What we had here were 6 films that contain gallium, and for each of them we calculated the maximum atomic spin moment and work function with PBE, using CP2K. The structures we used had already been relaxed with PBEsol, a different method from the one used here.

| crystal | crystal structure | film | max. spin moment of an atom (μB) | work function (eV) |
|---|---|---|---|---|
| GaFe3(110) | Fm-3m | 4.0 Å | 2.8 | 4.5 |
| MnGaNi2(100) | – | 8 Å, Mn at the surface | 4.5 | 4.5 |
| AlGaCo(001) | – | 8 Å, Ga at the surface | 1.0 | 4.1 |
| La2MnAl3Ga3(111) | – | 10 Å, Al at the surface | 2.8 | 4.0 |
| La2MnGa6(111) | – | 10 Å, Ga at the surface | 3.0 | 3.8 |
| Y5Mn5Al3Ga2(100) | – | 10 Å, Ga at the surface | 3.3 | 3.6 |

Between work function and maximum atomic spin moment we found no clear relation in this table. Among the 3 crystals that contain aluminium, the average work function was 3.9 eV, against 4.3 eV among all the others.